# A table of shear modulus and mean nearest-neighbour distance for crystals that contain tin

Using PET-OMat-S in UPET 0.3.1, we calculated the shear modulus and mean nearest-neighbour distance of 16 crystals that contain tin, and the results are listed below. Unlike the other columns, the mean atomic mass comes straight from the formula rather than from the calculations.

```
crystal      structure  shear modulus (GPa)  mean atomic mass (u)  mean nearest-neighbour distance (Å)
Si5Sn2C3            Cm                   45                  41.4                                 2.03
Si7Ge2Sn           R3m                   50                  46.1                                 2.41
Co3Cu3Sn2         Amm2                   53                  75.6                                 2.57
ZrWSn2Se4S4       C2/m                   18                  79.7                                 2.55
NiCuAgSn        Pmn2_1                   20                  87.2                                 2.68
SiGeSn3            R3m                   27                  91.4                                 2.63
Co2CuAg3Sn2       Amm2                   21                  92.8                                 2.68
NiCuAg2Sn2        Immm                   15                  95.9                                 2.69
NiAgPdSn          Amm2                   23                  97.9                                 2.68
GeSnPbC           Pmm2                   19                 102.6                                 2.39
Na2In3Sn2Pb       Pmmm                   13                 104.4                                 3.34
Ni2HgSn           P6mm                   39                 109.2                                 2.63
Sn2Pb3Se3S2         Cm                   16                 116.0                                 2.89
Ge2Sn3Pb          Imm2                   19                 118.1                                 2.75
CuPtSn2           Pnnm                   35                 124.0                                 2.66
NiAgAu2Sn2        Cmcm                   16                 133.0                                 2.74
```

At the top end of the shear modulus range sits Co3Cu3Sn2 with 53 GPa, and at the bottom end sits Na2In3Sn2Pb with 13 GPa. There is a general tendency for the shear modulus to be lower in crystals whose mean nearest-neighbour distance is larger.

Counterexample: CuPtSn2, mean nearest-neighbour distance 2.66 Å, shear modulus 35 GPa, against GeSnPbC, mean nearest-neighbour distance 2.39 Å, shear modulus 19 GPa. The mean nearest-neighbour distance is larger for CuPtSn2, the shear modulus higher. Splitting the table, the 3 entries that contain silicon come out at a mean shear modulus of 41 GPa, compared with 24 GPa for the remainder. Calculations of this kind say nothing about whether all these crystals can be made. Some of them exist only as predictions.